## Maximum zone-centre phonon frequency without LO shift and volume per atom of crystals of space group Pa-3: calculated values

This exercise uses calculated data for 7 crystals of space group Pa-3. The table gives maximum zone-centre phonon frequency without LO shift and volume per atom, obtained with PBE in Quantum ESPRESSO.

```
crystal,"max. phonon at Γ, no LO shift (cm⁻¹)",volume per atom (Å³)
GeO2,659.2,9.0
TiO2,650.8,9.8
MgF2,439.5,10.5
SnO2,608.9,11.5
HfS2,342.8,20.8
SnS2,295.5,21.8
MgTe2,211.1,29.9
```

The volume per atom and the maximum zone-centre phonon frequency without LO shift are roughly opposed here. A larger volume per atom generally comes with a lower maximum zone-centre phonon frequency without LO shift. An example against the trend is SnO2 compared with MgF2. With 11.5 Å³ against 10.5 Å³, SnO2 has the larger volume per atom. Its maximum zone-centre phonon frequency without LO shift, however, is higher: 608.9 cm⁻¹ against 439.5 cm⁻¹. Split the table into two groups. The 3 crystals that contain oxygen have a mean maximum zone-centre phonon frequency without LO shift of 639.6 cm⁻¹. The others have a mean of 322.2 cm⁻¹.